## Calculated density of states near the Fermi level and maximum zone-centre phonon frequency without LO shift of crystals that contain aluminium

We calculated the density of states near the Fermi level and maximum zone-centre phonon frequency without LO shift of 7 crystals that contain aluminium with PBEsol, using GPAW. The values are collected below.

| crystal | structure | DOS within 0.2 eV of the Fermi level (states/eV per atom) | max. phonon at Γ, no LO shift (cm⁻¹) |
|---|---|---|---|
| AlInSbN | P3m1 | 0.240 | 653.9 |
| Al2CuPt | P4/mmm | 0.245 | 323.6 |
| AlAu2Sn | P-6m2 | 0.282 | 209.4 |
| AlGa3 | P4/mmm | 0.375 | 236.9 |
| AlNiCu2 | P2/m | 0.446 | 336.3 |
| AlSb | P4/mmm | 0.530 | 171.9 |
| NbAl | WC type | 0.693 | 341.1 |

In this set, the maximum zone-centre phonon frequency without LO shift does not follow the density of states near the Fermi level in any clear way. Across the table the maximum zone-centre phonon frequency without LO shift ranges from 171.9 cm⁻¹ for AlSb to 653.9 cm⁻¹ for AlInSbN.